Computed change in volume per atom, substitution energy, distance to the site's neighbours and density of states near the Fermi level for a set of point defects in crystals that contain oxygen

Each row gives the change in volume per atom, substitution energy, distance to the site's neighbours and density of states near the Fermi level of one of 7 point defects in crystals that contain oxygen, as calculated with r2SCAN in the unnamed code.

```
crystal	crystal structure	defect	change in volume (%)	substitution energy (eV)	mean distance to neighbours (Å)	DOS within 0.4 eV of the Fermi level (states/eV per atom)
Sr2RuO4	I4/mmm	N-doped, cell of 35 atoms	0.53	4.2	1.7954	0.51
AlSi2O6	C222	Ga-doped, cell of 36 atoms	0.72	3.5	1.8075	0.62
CsOs2O6	Fd-3m	H-doped, cell of 36 atoms	-0.38	2.3	1.8807	0.53
HfTi2VO8	Cmm2	Cr-doped, cell of 24 atoms	0.87	2.9	1.9806	0.05
Ba2Nb5O9	P4/mmm	N-doped, cell of 32 atoms	0.14	2.6	2.0509	0.18
Sc3InO	Pm-3m	N-doped, cell of 35 atoms	0.22	1.6	2.1983	0.64
PaSO	half-Heusler	N-doped, cell of 24 atoms	-1.56	-3.2	2.2429	1.31
```

On the whole, sorting by change in volume per atom also sorts by substitution energy, with some departures. Cr-doped HfTi2VO8 goes against this: its change in volume per atom is larger than that of N-doped Sr2RuO4 (0.87 % against 0.53 %), yet its substitution energy is lower (2.9 eV against 4.2 eV). The largest change in volume per atom in the table belongs to Cr-doped HfTi2VO8 (0.87 %), the smallest to N-doped PaSO (-1.56 %). Only neutral defects are considered, and atoms are taken from or given to the pure elements.